# Computed mean nearest-neighbour distance and surface energy for films that contain carbon

For 11 films that contain carbon, the table lists mean nearest-neighbour distance and surface energy. These are calculated values, obtained with MACE-MPA-0+D3(BJ) in MACE.

| crystal | crystal structure | film | mean nearest-neighbour distance (Å) | surface energy (J/m²) |
|---|---|---|---|---|
| CsCSN(100) | Pnma | 11.9 Å | 1.7772 | 0.3 |
| KLaC2O6(010) | Cm | 10.4 Å | 1.5449 | 0.6 |
| Al2TeC(11-20) | R3m | 3.6 Å | 2.0715 | 0.7 |
| SrMg2CO(11-20) | P3m1 | 3.7 Å | 2.1295 | 1.0 |
| Al2CS(11-20) | P3m1 | 3.5 Å | 1.9867 | 1.2 |
| SiSnC2(10-10) | P6_3mc | 14.5 Å | 1.9408 | 1.3 |
| HfSiC2(11-20) | R3m | 8.3 Å | 1.9263 | 1.3 |
| HfTiSi2C4(11-20) | P3m1 | 8.1 Å | 1.8883 | 1.6 |
| Al2CO(11-20) | P-6m2 | 6.9 Å | 1.9273 | 1.6 |
| HfC(11-20) | P6_3mc | 9.5 Å | 2.1463 | 2.4 |
| TiSiC2(11-20) | P3m1 | 8.1 Å | 1.8562 | 2.4 |

I can't see any clear relation between surface energy and mean nearest-neighbour distance in this table. The mean nearest-neighbour distance ranges from 1.5449 Å for KLaC2O6(010) up to 2.1463 Å for HfC(11-20).